Calculated elastic constant C12 and elastic constant C11 of crystals that contain boron

This section turns to 6 crystals that contain boron, whose elastic constant C12 and elastic constant C11 were computed with GFN1-xTB as implemented in tblite 0.8.0 and are listed in the table that follows. The mean atomic mass requires no calculation, since it is fixed by the chemical formula alone.

```
crystal	structure	C12 (GPa)	mean atomic mass (u)	C11 (GPa)
B6PN5	R32	245	13.8	763.68
InB3N4	P-43m	183	25.4	382.33
AlB3P2N2	R3m	134	18.7	292.55
GaB4P2N3	R3m	128	21.7	314.15
B4SbAsP2	R3m	69	37.7	318.37
Ga2InBAs4	P3m1	58	70.6	101.49
```

The elastic constant C11 and the elastic constant C12 broadly move together in this set, so that crystals with a higher elastic constant C11 mostly show a higher elastic constant C12 as well. The comparison between B4SbAsP2 and AlB3P2N2 does not fit this picture. The elastic constant C11 of B4SbAsP2 is 318.37 GPa, higher than the 292.55 GPa of AlB3P2N2, but the elastic constant C12 of B4SbAsP2 is lower, at 69 GPa compared with 134 GPa. Within this set, B6PN5 has the highest elastic constant C11, at 763.68 GPa, whereas Ga2InBAs4 has the lowest elastic constant C11, at 101.49 GPa.

Whether all of these crystals can be prepared is not something these calculations reveal, and several of them exist so far only on paper.